### Calculated surface energy, band gap and ionisation energy of films that contain fluorine

For 20 films that contain fluorine, the table gives the surface energy, band gap and ionisation energy. These are calculated values, obtained with PBE in Quantum ESPRESSO.

| crystal | crystal structure | film | surface energy (J/m²) | band gap (eV) | ionisation energy (eV) |
|---|---|---|---|---|---|
| MgZnF4(100) | P-42_1m | 4.7 Å | 0.5 | 4.76 | 8.91 |
| Cs2HF(11-20) | R-3m | 4.4 Å | 0.2 | 2.39 | 3.12 |
| NaF(001) | rock salt | 9.4 Å | 0.3 | 5.59 | 6.80 |
| HfNF(100) | Pmn2_1 | 8.3 Å | 1.9 | 1.89 | 4.33 |
| RbNaTiF6(110) | F-43m | 9.0 Å | 0.3 | 4.25 | 8.32 |
| K2PtF6(10-10) | P-3m1 | 15.3 Å | 0.2 | 2.44 | 5.82 |
| KYF4(11-20) | R-3m | 10.1 Å | 0.4 | 6.33 | 7.60 |
| CaF2(111) | fluorite | 12.5 Å | 0.4 | 6.64 | 8.05 |
| K2TiF6(10-10) | P-3m1 | 20.2 Å | 0.2 | 4.74 | 7.42 |
| CaZnF4(001) | I4_1/a | 5.6 Å | 0.4 | 5.07 | 8.24 |
| BaCdSbF(100) | P4/nmm | 7.0 Å | 0.5 | 0.47 | 3.22 |
| RbKGeF6(11-20) | P3m1 | 5.9 Å | 0.3 | 5.46 | 7.51 |
| Au4N3F3(100) | C2 | 9.0 Å | 0.5 | 0.28 | 6.06 |
| BaClF(100) | P4/nmm | 8.9 Å | 0.4 | 5.10 | 6.39 |
| KNaGeF6(110) | F-43m | 5.9 Å | 0.3 | 5.54 | 8.33 |
| LuF3(11-20) | P-3m1 | 3.9 Å | 0.1 | 7.58 | 9.74 |
| CsKF2(110) | P4/mmm | 8.8 Å | 0.1 | 4.41 | 5.24 |
| BaSrCl2F2(110) | Imma | 8.6 Å | 0.4 | 5.09 | 6.48 |
| CdF2(110) | fluorite | 5.8 Å | 0.5 | 2.63 | 7.16 |
| BiF3(100) | Pnma | 9.8 Å | 0.5 | 4.42 | 7.68 |

On the whole, a larger band gap goes with a higher ionisation energy, but not in every case. Compare NaF(001) and RbNaTiF6(110). The band gap is larger for NaF(001) (5.59 eV against 4.25 eV), but the ionisation energy of NaF(001) is lower (6.80 eV against 8.32 eV), contrary to the trend.